A computational survey of density and longitudinal speed of sound in crystals of space group I4/mmm

The table below summarises the density and longitudinal speed of sound of 9 crystals of space group I4/mmm. All values were obtained from SevenNet-0 calculations performed in SevenNet.

```
crystal      density (g/cm³)  longitudinal speed of sound (km/s)
In2CdAg5                 9.4                               3.071
K2CdH4                   2.8                               3.676
FeNi2                    8.9                               4.509
Hf2N2O                   7.6                               4.685
AlNi12Si2Ge              8.1                               5.557
FeCo4                    9.0                               5.573
Nb2S5                    2.4                               6.304
Zr3Hf2N5                 9.7                               6.455
Mg6HgO7                  5.1                               6.792
```

Within this set, the density shows no evident dependence on the longitudinal speed of sound. The density is highest for Zr3Hf2N5, at 9.7 g/cm³, and lowest for Nb2S5, at 2.4 g/cm³.